# Crystals of space group R-3: calculated band gap, lattice parameter a, formation energy and density

Below are 11 crystals of space group R-3 with their band gap, lattice parameter a, formation energy and density, as calculated using VASP with optPBE-vdW.

```
crystal,band gap (eV),a (Å),formation energy (eV/atom),density (g/cm³)
PdSnH6,0.0,5.157,0.243,3.948
SiSbTe3,0.5,7.318,-0.116,5.186
PdSnCl6,0.0,6.256,-0.820,3.714
MgGeO3,3.7,5.013,-2.339,4.779
Ca2ScBiO6,2.0,5.768,-2.658,5.222
Sr2ScBiO6,1.9,5.910,-2.674,6.075
Ba2ScBiO6,1.6,6.000,-2.681,6.809
La2MnCdO6,1.8,5.852,-2.718,6.732
La2MnNiO6,0.6,5.565,-2.725,6.827
La2MnZnO6,1.7,5.621,-2.837,6.739
CaLa2MnO6,1.9,5.837,-3.141,5.827
```

At the top of the density range sits La2MnNiO6 with 6.827 g/cm³. At the bottom is PdSnCl6 with 3.714 g/cm³. By and large, formation energy decreases as density increases across these crystals. Compare Ba2ScBiO6 with CaLa2MnO6. The density of Ba2ScBiO6 is higher (6.809 g/cm³ against 5.827 g/cm³), yet its formation energy (-2.681 eV/atom) is higher than that of CaLa2MnO6 (-3.141 eV/atom). SiSbTe3 and Ca2ScBiO6 have nearly the same density (5.186 g/cm³ and 5.222 g/cm³) but clearly different formation energies (-0.116 eV/atom and -2.658 eV/atom). The 8 crystals that contain oxygen have a mean density of 6.126 g/cm³. The others average 4.283 g/cm³. Each step in Ca2ScBiO6 5.222 g/cm³, Sr2ScBiO6 6.075 g/cm³, Ba2ScBiO6 6.809 g/cm³ swaps one element for a heavier member of the same group, and each step raises the density.